Results for crystals of space group Fm-3m: density of states near the Fermi level, density and net spin moment per atom

Runs in VASP 6.6.1 with PBEsol gave the density of states near the Fermi level, density and net spin moment per atom of the 11 crystals of space group Fm-3m listed in the table. The column for mean atomic mass came from the chemical formula alone, not from any calculation.

| crystal | DOS within 0.2 eV of the Fermi level (states/eV per atom) | density (g/cm³) | mean atomic mass (u) | net moment per atom (μB) |
|---|---|---|---|---|
| Sr2FeWO6 | 0.197 | 6.9 | 51.09 | 0.40 |
| Cs2TiInH6 | 0.638 | 4.2 | 43.46 | 0.10 |
| FeNi7 | 1.219 | 9.2 | 58.34 | 0.87 |
| Sr2CuSbO6 | 0.333 | 6.2 | 45.65 | 0.02 |
| GaRu3 | 0.891 | 11.3 | 93.23 | 0.32 |
| Cs2NaVCl6 | 0.746 | 3.4 | 55.25 | 0.20 |
| Ni7Pt | 1.601 | 11.3 | 75.74 | 0.60 |
| Sr2CrPbO6 | 0.512 | 6.8 | 53.04 | 0.20 |
| La2ScFeSe6 | 0.569 | 6.2 | 85.24 | 0.09 |
| CrHg6 | 0.546 | 13.2 | 179.36 | 0.55 |
| Na2OsBr6 | 0.486 | 4.7 | 79.51 | 0.22 |

The table showed a tendency for the density to be higher in crystals whose net spin moment per atom was larger. Cs2NaVCl6 and Sr2CuSbO6 were one exception. Although Cs2NaVCl6 had the larger net spin moment per atom (0.20 μB, against 0.02 μB for Sr2CuSbO6), its density of 3.4 g/cm³ was lower than the 6.2 g/cm³ of Sr2CuSbO6.

For FeNi7 and CrHg6 the tendency did not hold either. The net spin moment per atom was 0.87 μB for FeNi7 and 0.55 μB for CrHg6, so the net spin moment per atom of FeNi7 was larger. The density was 9.2 g/cm³ for FeNi7 and 13.2 g/cm³ for CrHg6, so the density of FeNi7 was lower. Of the crystals in the table, FeNi7 had the largest net spin moment per atom (0.87 μB) and Sr2CuSbO6 the smallest net spin moment per atom (0.02 μB).